## Computed bulk modulus and elastic constant C44 for crystals that contain lithium

The table below lists bulk modulus and elastic constant C44 for 8 crystals that contain lithium, calculated with SevenNet-0 in SevenNet. Mean atomic mass comes from the formula alone, not from the calculations.

| crystal | structure | mean atomic mass (u) | bulk modulus (GPa) | C44 (GPa) |
|---|---|---|---|---|
| LiMg | CsCl type | 15.6 | 27.9 | 20 |
| LiAgO | P-42m | 43.6 | 49.3 | 4 |
| Li2Mg2PN | R3m | 17.9 | 80.7 | 59 |
| LiHf5 | P-62m | 149.9 | 93.0 | 17 |
| LiYRhSb | F-43m | 80.1 | 110.5 | 41 |
| LiTaO3 | R3c | 47.2 | 114.0 | 75 |
| LiGaSn2O6 | R3 | 41.0 | 132.5 | 43 |
| Li2TaSbO6 | R-3 | 41.3 | 137.6 | 106 |

The highest bulk modulus in the table belongs to Li2TaSbO6 (137.6 GPa), the lowest to LiMg (27.9 GPa). Bulk modulus tends to follow elastic constant C44: the entries with a higher elastic constant C44 mostly show a higher bulk modulus. Compare Li2Mg2PN with LiYRhSb: elastic constant C44 59 GPa against 41 GPa, so Li2Mg2PN has the higher elastic constant C44. Its bulk modulus, 80.7 GPa, is still lower than the 110.5 GPa of LiYRhSb.